The entries in the table are the mean nearest-neighbour distance and band gap of 9 crystals that contain oxygen, computed with PBE in VASP.

\begin{tabular}{lrrr}
\hline
crystal & structure & mean nearest-neighbour distance (Å) & band gap (eV) \\
\hline
NaLiO & half-Heusler & 2.2555 & 2.953 \\
ZrSnPb2O6 & Fm-3m & 2.2434 & 2.463 \\
BaSr3Zr4O12 & Pm & 2.2083 & 3.546 \\
Ba2Tl2CuO6 & I4/mmm & 2.1436 & 0.000 \\
MgMnO2 & C2/m & 2.1432 & 1.192 \\
Zr2SnPb3O9 & Amm2 & 2.1239 & 2.775 \\
Y6MoO12 & R-3 & 2.1045 & 2.326 \\
SrCaAl2O6 & P4/mmm & 2.0522 & 0.000 \\
In3Cu5O4 & C2/m & 1.9973 & 0.000 \\
\hline
\end{tabular}

On the whole, the mean nearest-neighbour distance is larger where the band gap is larger. Y6MoO12 and Ba2Tl2CuO6 go against this trend. Y6MoO12 has the larger band gap of the two (2.326 eV against 0.000 eV), yet its mean nearest-neighbour distance, 2.1045 Å, is smaller than that of Ba2Tl2CuO6, 2.1436 Å. The mean nearest-neighbour distance ranges from 1.9973 Å for In3Cu5O4 to 2.2555 Å for NaLiO.